Calculated volume per atom and density of crystals of space group P6_3/mcm

Using PBEsol in GPAW 26.7.0, we calculated the volume per atom and density of 9 crystals of space group P6_3/mcm, and the results are collected in the table below. The figure for mean atomic mass is no product of the calculations: the formula fixes it.

| crystal | mean atomic mass (u) | volume per atom (Å³) | density (g/cm³) |
|---|---|---|---|
| Ta5C6 | 88.8 | 11.7 | 12.6 |
| Zr5Sb4 | 104.8 | 21.4 | 8.1 |
| Zr5CuSn3 | 97.3 | 20.4 | 7.9 |
| Y5Pb3 | 133.3 | 28.3 | 7.8 |
| Nb5As6 | 83.1 | 18.2 | 7.6 |
| Y5Sn3 | 100.1 | 27.5 | 6.1 |
| Y5Ge3 | 82.8 | 24.3 | 5.7 |
| Y5Si3 | 66.1 | 23.8 | 4.6 |
| Ba3N | 106.5 | 42.9 | 4.1 |

Ba3N has the largest volume per atom in the table, 42.9 Å³, and Ta5C6 the smallest volume per atom, 11.7 Å³. As a loose trend, the volume per atom is smaller in those crystals whose density is higher. One pair that breaks the pattern is Y5Pb3 and Y5Si3. Although Y5Pb3 has a higher density (7.8 g/cm³, compared with 4.6 g/cm³ for Y5Si3), its volume per atom is larger (28.3 Å³, compared with 23.8 Å³). One might expect the roomier crystal to be the lighter, but Y5Pb3 is denser than Y5Si3. Its atoms weigh 133.3 u on average, against 66.1 u, and since density is mass per volume, that difference decides the matter. The same thing happens with Zr5Sb4 and Nb5As6, whose densities are 8.1 g/cm³ and 7.6 g/cm³ respectively. Despite the higher density, Zr5Sb4 ends up with a volume per atom of 21.4 Å³, which is larger than the 18.2 Å³ of Nb5As6. Because density is the mean atomic mass divided by the volume per atom, heavier atoms can compensate for a looser packing. That is what happens with Zr5Sb4: its atoms average 104.8 u, against 83.1 u for Nb5As6, so it is the denser crystal despite its larger volume per atom. Moving one element down its group, the volume per atom rises at every step: Y5Si3 23.8 Å³, Y5Ge3 24.3 Å³, Y5Sn3 27.5 Å³, Y5Pb3 28.3 Å³.